Listed are 10 point defects in crystals that contain sulfur together with their maximum gap near the Fermi level and maximum atomic spin moment. The numbers come from calculations with PBE, run in SIESTA. Structures were relaxed with PBEsol first, and the properties were then calculated on those fixed structures with a different method.

```
crystal    crystal structure                                      defect  max. gap near the Fermi level (eV)  max. spin moment of an atom (μB)
CaSO4                 P6_222                Ca vacancy, cell of 35 atoms                                6.06                              0.22
HfSO                   P2_13                Hf vacancy, cell of 23 atoms                                2.98                              0.04
MgS                   P6_3mc                   P-doped, cell of 48 atoms                                2.63                              0.59
Al2PbS4                 Cccm            H interstitial, cell of 29 atoms                                1.79                              0.27
Sb2S2IBr                   –                             16.7% Se, sheet                                1.60                              0.36
MgCd3S4                  R3m                  Cu-doped, cell of 32 atoms                                1.38                              0.32
Al2CdS4                  I-4  Al vacancy (site 1 of 2), cell of 34 atoms                                1.37                              0.21
MoS2                       –           Fe-doped, sheet, cell of 36 atoms                                0.68                              1.18
MnHg2S3                I-4m2                  Se-doped, cell of 24 atoms                                0.34                              4.12
Mo2TeSeS2                  –                             12.5% Fe, sheet                                0.31                              1.29
```

The maximum atomic spin moment mostly runs against the maximum gap near the Fermi level. Crystals whose maximum gap near the Fermi level is larger generally show a smaller maximum atomic spin moment. P-doped MgS runs against this trend. Its maximum gap near the Fermi level is larger than that of the Al vacancy in Al2CdS4 (2.63 eV against 1.37 eV), yet its maximum atomic spin moment is larger (0.59 μB against 0.21 μB). The maximum gap near the Fermi level spans a range from 0.31 eV for Mo2TeSeS2 with 12.5% Fe up to 6.06 eV for the Ca vacancy in CaSO4, which mark the smallest and largest values in the set.